Density and elastic constant C12 of crystals that contain chlorine, as calculated

The table below lists 10 crystals that contain chlorine with their density and elastic constant C12. All of these values come from PET-OMAD-S calculations run in UPET. One caution: from calculations like these we cannot tell whether all of these crystals can be made, and some of them exist only on paper.

| crystal | structure | density (g/cm³) | C12 (GPa) |
|---|---|---|---|
| Hg2Ge2N3Cl3 | R3 | 6.806 | 132.42 |
| Au4BN2Cl | P4/mmm | 11.649 | 116.21 |
| Zn2Ge2N3Cl3 | R3 | 4.887 | 93.85 |
| Y3Si2Cl | P-3m1 | 4.192 | 35.77 |
| Li4BN2Cl | P4/mmm | 1.263 | 34.67 |
| Mg2CdPCl3 | P4/mmm | 3.380 | 24.87 |
| RbCdCl3 | cubic perovskite | 3.648 | 19.68 |
| Mg2CdSbCl3 | P4/mmm | 3.821 | 18.99 |
| Na2InCl3 | P-3m1 | 2.989 | 13.02 |
| K4PCl | R-3m | 1.647 | 7.80 |

The elastic constant C12 spans from 7.80 GPa for K4PCl up to 132.42 GPa for Hg2Ge2N3Cl3. As a rough pattern, crystals with a higher density also tend to have a higher elastic constant C12, though not every pair follows it.

One pair that breaks the pattern is Mg2CdSbCl3 and Li4BN2Cl. The density of Mg2CdSbCl3 is 3.821 g/cm³ and that of Li4BN2Cl is 1.263 g/cm³, yet the elastic constant C12 of Mg2CdSbCl3, 18.99 GPa, is lower than the 34.67 GPa of Li4BN2Cl. Group the crystals into those that contain nitrogen, 4 of them, and the others. The mean elastic constant C12 is 94.29 GPa for the first group and 20.02 GPa for the second.